Computed effective electron mass, band gap and effective hole mass of crystals that contain sodium

The following table holds the effective electron mass, band gap and effective hole mass of 6 crystals that contain sodium. All values come from calculations with LDA in GPAW 26.7.0. The crystal structures stem from an earlier relaxation with PBEsol.

| crystal | structure | electron mass (mₑ) | band gap (eV) | hole mass (mₑ) |
|---|---|---|---|---|
| Na2SnAs2S6 | P-3 | 0.4 | 0.8 | 1.1 |
| NaS | P-62m | 0.3 | 0.7 | 1.0 |
| Na4HgP2 | R-3m | 0.2 | 0.8 | 0.7 |
| NaLi3Ga4S8 | P-4 | 0.3 | 2.7 | 0.6 |
| Na2CdSe2 | Ibam | 0.2 | 1.1 | 0.4 |
| NaAlCd2Te4 | I-42m | 0.1 | 1.0 | 0.3 |

The band gap spans from 0.7 eV for NaS to 2.7 eV for NaLi3Ga4S8. The band gap and the effective hole mass tend to run in opposite directions: where the band gap is larger, the effective hole mass is usually smaller. A comparison of NaLi3Ga4S8 and NaAlCd2Te4 runs against this tendency. NaLi3Ga4S8 has the larger band gap of the two (2.7 eV against 1.0 eV), while its effective hole mass (0.6 mₑ) is larger than that of NaAlCd2Te4 (0.3 mₑ). The method LDA tends to yield band gaps smaller than those found in measurements.